The table lists the elastic constant C12, Young's modulus, elastic constant C44 and Fermi velocity of 6 crystals that contain iridium, as calculated with PBE in the unnamed plane-wave code.

```
crystal   structure  C12 (GPa)  Young's modulus (GPa)  C44 (GPa)  mean Fermi velocity (×10⁵ m/s)
TaIr3    Cu3Au type        219                  519.7      254.2                            6.03
NbIr3    Cu3Au type        213                  502.2      246.1                            5.96
HfIr3    Cu3Au type        211                  392.5      207.0                            4.80
TaCo2Ir      P4/mmm        231                  386.4      191.1                            2.99
AlIr      CsCl type        193                  240.1      126.4                            3.81
TiAlIr2      P4/mmm        179                  275.7      100.2                            4.99
```

On the whole, a higher Young's modulus goes together with a higher Fermi velocity in this table. The tendency does not hold for every pair. For HfIr3, the Young's modulus is higher than for TiAlIr2 (392.5 GPa and 275.7 GPa), but the Fermi velocity is lower (4.80 ×10⁵ m/s and 4.99 ×10⁵ m/s).